### Sheets that contain tellurium: electron affinity, band gap and ionisation energy

The electron affinity, band gap and ionisation energy below were calculated for 16 sheets that contain tellurium with PBE, using VASP. All crystal structures had first been relaxed with PBEsol.

```
crystal         electron affinity (eV)  band gap (eV)  ionisation energy (eV)
ZnTeO4                           5.996           2.08                   8.080
Zr8TeSe3S12                      5.217           0.49                   5.712
Zr4TeSeS6                        5.170           0.30                   5.474
BiSbTeS2                         4.783           1.19                   5.977
Bi3Sb3Te2Se3S4                   4.769           0.76                   5.526
Bi2Sb2Te2SeS3                    4.746           1.09                   5.839
GeSnSb4Te2Se6                    4.740           0.41                   5.150
BiSbTeSeS                        4.698           1.03                   5.731
BiSbTeSe2                        4.664           0.90                   5.566
GeSnSb4Te4Se4                    4.634           0.19                   4.821
CrGeTe3                          4.607           0.20                   4.804
CrSnTe3                          4.585           0.16                   4.749
GeSnSb4Te6Se2                    4.263           0.54                   4.801
ScSnSbTe4                        4.172           0.87                   5.038
GeSnSb4Te8                       4.109           0.50                   4.606
W2MoTe6                          3.561           1.18                   4.737
```

The ionisation energy is highest for ZnTeO4, at 8.080 eV, and lowest for GeSnSb4Te8, at 4.606 eV. By and large, the crystals with the larger electron affinity are also those with the higher ionisation energy.

Compare Zr4TeSeS6 with BiSbTeSeS. With 5.170 eV, Zr4TeSeS6 has the larger electron affinity (against 4.698 eV), yet its ionisation energy of 5.474 eV is lower than the 5.731 eV of BiSbTeSeS. Zr8TeSe3S12 and BiSbTeS2 are another exception. Zr8TeSe3S12 has the larger electron affinity (5.217 eV against 4.783 eV), yet its ionisation energy is lower than that of BiSbTeS2 (5.712 eV against 5.977 eV). Mean ionisation energy: 4.861 eV for the 6 crystals that contain tin, 5.745 eV for the rest.